# Elastic constant C44, density and elastic constant C12 of crystals of two elements

Here are 6 crystals of two elements. We calculated their elastic constant C44, density and elastic constant C12 with PBEsol, using GPAW.

| crystal | structure | C44 (GPa) | density (g/cm³) | C12 (GPa) |
|---|---|---|---|---|
| Zn3Sn | Cu3Au type | 4 | 7.53 | 53 |
| PdSe | rock salt | 6 | 8.74 | 69 |
| LiLa | CsCl type | 25 | 4.35 | 21 |
| Na3Sb | Fm-3m | 26 | 3.07 | 20 |
| SiSn | P6_3mc | 32 | 4.54 | 39 |
| YCu | CsCl type | 40 | 6.28 | 53 |

Put the density next to the elastic constant C12. Mostly, when one goes up, so does the other. For the density, the two ends are PdSe at 8.74 g/cm³ and Na3Sb at 3.07 g/cm³.